Density and mean nearest-neighbour distance of crystals that contain cadmium

Below are 7 crystals that contain cadmium. Their density and mean nearest-neighbour distance were calculated with PBE. The program was GPAW. The column with the mean atomic mass needs no calculation. The formula determines it.

```
crystal    structure  mean atomic mass (u)  density (g/cm³)  mean nearest-neighbour distance (Å)
ZnCdTe2         R-3m                 108.2            6.882                                2.933
Cd4TeSe2S       Pmm2                  95.9            5.306                                2.645
Cd6SeS5         C2/m                  76.1            5.985                                2.724
CdSbS2Br        C2/m                  75.6            4.865                                2.611
CdCo2O4       spinel                  42.0            6.500                                1.975
Ca2MgCdF8       Pmm2                  30.7            3.924                                2.265
Cd3TeSe2        Immm                 103.8            6.847                                2.851
```

- No crystal in the table has a mean nearest-neighbour distance above that of ZnCdTe2, which is 2.933 Å. No crystal has one below that of CdCo2O4, which is 1.975 Å.
- The mean nearest-neighbour distance and the mean atomic mass tend to rise together. There may be exceptions.
- The tendency does not hold for Cd6SeS5 and Cd4TeSe2S. The mean nearest-neighbour distance of Cd6SeS5 is 2.724 Å, that of Cd4TeSe2S is 2.645 Å. The mean atomic mass of Cd6SeS5 is 76.1 u, that of Cd4TeSe2S is 95.9 u, so it is lower for Cd6SeS5.